### Computed mean nearest-neighbour distance, lattice parameter c and minimum direct gap for crystals of space group P3m1 that contain oxygen

Calculated values of mean nearest-neighbour distance, lattice parameter c and minimum direct gap for 6 crystals of space group P3m1 that contain oxygen are given below. All runs used PBEsol in ABINIT.

```
crystal    mean nearest-neighbour distance (Å)   c (Å)  minimum direct gap (eV)
LaAlO3                                  2.0463  6.0300                    2.658
Mg4SiSnO8                               1.8628  5.0265                    2.937
YAlO3                                   1.9630  6.2027                    3.065
LaScO3                                  2.1749  5.7789                    3.784
LuYO3                                   2.2282  5.7429                    4.234
LaYO3                                   2.3070  5.9108                    4.353
```

A larger mean nearest-neighbour distance tended to go with a larger minimum direct gap in this table. LaAlO3 and Mg4SiSnO8 were one exception. Although LaAlO3 had the larger mean nearest-neighbour distance (2.0463 Å, against 1.8628 Å for Mg4SiSnO8), its minimum direct gap of 2.658 eV was smaller than the 2.937 eV of Mg4SiSnO8. The minimum direct gap was largest for LaYO3 (4.353 eV) and smallest for LaAlO3 (2.658 eV).